For 13 single layers, the ionisation energy, band gap and electron affinity were calculated with LAK in VASP, and the results are collected in the table. Structural relaxation was done beforehand with PBEsol, a different method from that of the calculations themselves.

| crystal | ionisation energy (eV) | band gap (eV) | electron affinity (eV) |
|---|---|---|---|
| PbO | 4.792 | 3.0 | 1.8 |
| GeSe | 4.158 | 1.1 | 3.0 |
| GaSe | 6.183 | 2.9 | 3.2 |
| SiP | 6.150 | 2.5 | 3.7 |
| GeP | 5.992 | 2.3 | 3.7 |
| GaIn5Te5Se | 5.672 | 1.7 | 3.9 |
| AgBiCl4 | 6.503 | 2.1 | 4.4 |
| NbHgSeS2 | 6.285 | 1.8 | 4.5 |
| In2Sb6Te5Se6S | 5.344 | 0.7 | 4.6 |
| ZnHgI4 | 6.161 | 1.4 | 4.8 |
| Sc2SeS2 | 6.903 | 1.9 | 5.0 |
| HfSnN2Cl2 | 7.367 | 2.2 | 5.2 |
| NiRuCl6 | 6.622 | 0.5 | 6.1 |

Among these crystals, the ionisation energy is highest for HfSnN2Cl2 and lowest for GeSe, at 7.367 eV and 4.158 eV respectively. Crystals with a larger electron affinity tend to have a higher ionisation energy as well. One counterexample is In2Sb6Te5Se6S, whose electron affinity of 4.6 eV is larger than that of GaSe (3.2 eV), although its ionisation energy, 5.344 eV, is lower than the 6.183 eV of GaSe. ZnHgI4 and AgBiCl4 also go against the trend. ZnHgI4 has the larger electron affinity of the two, 4.8 eV against 4.4 eV, and still its ionisation energy is lower, with 6.161 eV for ZnHgI4 and 6.503 eV for AgBiCl4. On average, the ionisation energy is 6.831 eV for the 3 crystals that contain chlorine and 5.764 eV for the rest.